For 11 crystals of three elements, the table gives the Debye temperature, estimated Vickers hardness and mean nearest-neighbour distance as calculated with LDA in GPAW 26.7.0.

<table>
<tr><th>crystal</th><th>structure</th><th>elastic Debye temperature (K)</th><th>estimated Vickers hardness (GPa)</th><th>mean nearest-neighbour distance (Å)</th></tr>
<tr><td>GaInAs2</td><td>P3m1</td><td>277.41</td><td>5.0</td><td>2.4847</td></tr>
<tr><td>In3As2P</td><td>C2</td><td>260.20</td><td>4.5</td><td>2.5555</td></tr>
<tr><td>Al2PN</td><td>P3m1</td><td>619.11</td><td>8.8</td><td>2.0125</td></tr>
<tr><td>In2AsP</td><td>P-4m2</td><td>269.58</td><td>4.7</td><td>2.5537</td></tr>
<tr><td>InBSb2</td><td>P-4m2</td><td>251.74</td><td>4.6</td><td>2.4331</td></tr>
<tr><td>B2PN</td><td>R3m</td><td>1254.07</td><td>29.9</td><td>1.6706</td></tr>
<tr><td>AlBAs2</td><td>R3m</td><td>476.69</td><td>9.4</td><td>2.1616</td></tr>
<tr><td>B2PN</td><td>P3m1</td><td>1250.46</td><td>29.8</td><td>1.6766</td></tr>
<tr><td>Ga3InSb4</td><td>P-43m</td><td>240.76</td><td>4.4</td><td>2.6471</td></tr>
<tr><td>Al2SbAs</td><td>P3m1</td><td>322.15</td><td>5.0</td><td>2.4980</td></tr>
<tr><td>GaIn3Sb4</td><td>P-43m</td><td>212.52</td><td>3.7</td><td>2.6953</td></tr>
</table>

In most cases, the crystal with the higher estimated Vickers hardness also has the higher Debye temperature. Compared with In3As2P, InBSb2 has a higher estimated Vickers hardness (4.6 GPa against 4.5 GPa) but a lower Debye temperature (251.74 K against 260.20 K), contrary to the trend. Averaged over the 3 crystals that contain nitrogen, the Debye temperature is 1041.21 K, compared with 288.88 K for the rest.